**A table of band gap, effective hole mass, volume per atom and lattice parameter b for crystals of space group Amm2 that contain oxygen**

We worked through 6 crystals of space group Amm2 that contain oxygen in SIESTA, computing the band gap, effective hole mass, volume per atom and lattice parameter b of each with AM05, and the results went into the table below.

```
crystal,band gap (eV),hole mass (mₑ),volume per atom (Å³),b (Å)
KLaZr2O6,3.05,1.40,14.1,5.81
PbTiO3,1.93,0.45,12.4,5.60
Li2NbSbO6,1.17,2.59,14.7,6.73
CaTiO3,2.16,1.25,11.5,5.44
NbPb2BiO6,1.69,0.61,17.3,6.35
BaTiO3,2.14,1.17,12.9,5.69
```

On the whole, volume per atom and lattice parameter b moved together here. Where the volume per atom was larger, the lattice parameter b was mostly larger. An exception we marked was NbPb2BiO6. Its volume per atom of 17.3 Å³ was larger than the 14.7 Å³ of Li2NbSbO6, but its lattice parameter b of 6.35 Å came out smaller than the 6.73 Å of Li2NbSbO6. Averaged over the 3 crystals that contain titanium, the lattice parameter b came to 5.58 Å, and over the rest to 6.30 Å.